## Calculated gap between filled and empty levels and maximum atomic spin moment for point defects in crystals that contain germanium

Here we have 11 point defects in crystals that contain germanium, and the table gives their gap between filled and empty levels and maximum atomic spin moment as we calculate them with PBE in CP2K.

| crystal | crystal structure | defect | gap between filled and empty levels (eV) | max. spin moment of an atom (μB) |
|---|---|---|---|---|
| Si5GeN8 | Pm | N interstitial, cell of 29 atoms | 1.30 | 0.9 |
| Si3GeSn2N8 | Pm | 6.25% C | 0.78 | 0.9 |
| GeI2 | – | I-on-Ge antisite, sheet, cell of 36 atoms | 0.37 | 1.2 |
| SiGe5N8 | I-4 | N interstitial, cell of 29 atoms | 0.33 | 0.5 |
| SiGeS4 | I-4 | Bi-doped, cell of 30 atoms | 0.26 | 0.2 |
| Si2GeN4 | I-42d | V-doped, cell of 28 atoms | 0.23 | 1.1 |
| Si11Ge | Cm | Si vacancy (site 1 of 11), cell of 35 atoms | 0.00 | 0.0 |
| GeSnSe4 | I-4 | In-doped, +1.5% biaxial strain in the (001) plane, cell of 30 atoms | 0.00 | 0.1 |
| Si3Ge7 | R3m | Ge vacancy (site 2 of 7), cell of 29 atoms | 0.00 | 0.0 |
| Ge2Sb2Te5 | Cm | Sb-on-Te antisite (site 2 of 5), cell of 36 atoms | 0.00 | 0.8 |
| Ge5SnN8 | R-3m | 10% Ga | 0.00 | 0.1 |

The table shows a clear tendency. Crystals whose maximum atomic spin moment is larger mostly have a gap between filled and empty levels that is larger too. The I-on-Ge antisite in GeI2 breaks this: its maximum atomic spin moment is 1.2 μB against 0.9 μB for the N interstitial in Si5GeN8, so it has the larger maximum atomic spin moment, yet its gap between filled and empty levels of 0.37 eV is smaller than the 1.30 eV of the N interstitial in Si5GeN8. V-doped Si2GeN4 and the N interstitial in SiGe5N8 break the pattern too: V-doped Si2GeN4 has the larger maximum atomic spin moment (1.1 μB against 0.5 μB), yet its gap between filled and empty levels is smaller, 0.23 eV against 0.33 eV.